**Crystals of space group Cm compared by formation energies**

We calculate the formation energies of 8 crystals of space group Cm. We use PET-OMAD-S and run the calculations in UPET. The table below shows the results. The mean atomic mass is not a calculated result. It follows from the formula alone.

| crystal | formation energy (eV/atom) | mean atomic mass (u) |
|---|---|---|
| Al3BN4 | -1.2507 | 18.47 |
| Sc4AlInBN7 | -1.2101 | 30.75 |
| ScGaIn2N4 | -0.4269 | 50.04 |
| Al3In2Sb2As3 | -0.2136 | 77.89 |
| W2Si3Ge | -0.3278 | 87.43 |
| GaIn4Sb3As2 | -0.1259 | 104.41 |
| Hf5Nb | 0.0744 | 164.23 |
| MgZnAu2Pt8 | -0.2234 | 170.36 |

Crystals with a higher mean atomic mass mostly have a higher formation energy as well. An exception is MgZnAu2Pt8 against GaIn4Sb3As2. Its mean atomic mass is higher (170.36 u against 104.41 u), yet its formation energy is lower (-0.2234 eV/atom against -0.1259 eV/atom). The formation energy of Hf5Nb is 0.0744 eV/atom. This is the highest value here. The lowest value belongs to Al3BN4, at -1.2507 eV/atom.

We cannot tell from these calculations whether all the crystals can be made. Some of them are so far only on paper.